Crystals that contain platinum: Poisson's ratio, elastic constant C11 and shear modulus

For 13 crystals that contain platinum we calculated the Poisson's ratio, elastic constant C11 and shear modulus with PBEsol, running the unnamed code, and the results are summarised below.

```json
[
  {"crystal": "Cs2PtI4", "structure": "P4/mmm", "Poisson's ratio": 0.245, "C11 (GPa)": 14.78, "shear modulus (GPa)": 5},
  {"crystal": "CdPtTeSe", "structure": "P4/mmm", "Poisson's ratio": 0.349, "C11 (GPa)": 155.14, "shear modulus (GPa)": 33},
  {"crystal": "BaPt4Si4", "structure": "I4/m", "Poisson's ratio": 0.336, "C11 (GPa)": 189.54, "shear modulus (GPa)": 51},
  {"crystal": "Ni2Pt2SiGe", "structure": "P4mm", "Poisson's ratio": 0.374, "C11 (GPa)": 278.89, "shear modulus (GPa)": 61},
  {"crystal": "Hf4PdPt3Ge4", "structure": "P-43m", "Poisson's ratio": 0.324, "C11 (GPa)": 218.57, "shear modulus (GPa)": 64},
  {"crystal": "CoPtSi", "structure": "half-Heusler", "Poisson's ratio": 0.340, "C11 (GPa)": 377.63, "shear modulus (GPa)": 79},
  {"crystal": "Ta2PtRu", "structure": "I4/mmm", "Poisson's ratio": 0.344, "C11 (GPa)": 327.75, "shear modulus (GPa)": 95},
  {"crystal": "Mn4Co3Pt", "structure": "P4/mmm", "Poisson's ratio": 0.288, "C11 (GPa)": 316.58, "shear modulus (GPa)": 105},
  {"crystal": "TaAlCoPt", "structure": "P4mm", "Poisson's ratio": 0.293, "C11 (GPa)": 371.21, "shear modulus (GPa)": 110},
  {"crystal": "PtWMo2", "structure": "P4/mmm", "Poisson's ratio": 0.309, "C11 (GPa)": 403.04, "shear modulus (GPa)": 131},
  {"crystal": "NbPtRu2", "structure": "P4/mmm", "Poisson's ratio": 0.258, "C11 (GPa)": 474.37, "shear modulus (GPa)": 173},
  {"crystal": "PtRhIr2", "structure": "P4mm", "Poisson's ratio": 0.272, "C11 (GPa)": 618.49, "shear modulus (GPa)": 179},
  {"crystal": "PtIr3", "structure": "Cu3Au type", "Poisson's ratio": 0.275, "C11 (GPa)": 563.72, "shear modulus (GPa)": 192}
]
```

PtIr3 has the highest shear modulus in the table (192 GPa), and Cs2PtI4 the lowest shear modulus (5 GPa). The shear modulus generally follows the elastic constant C11: where one is higher, the other is usually higher. Compare CoPtSi and Mn4Co3Pt: 377.63 GPa against 316.58 GPa for the elastic constant C11, but 79 GPa against 105 GPa for the shear modulus, so the shear modulus of CoPtSi is lower despite its higher elastic constant C11.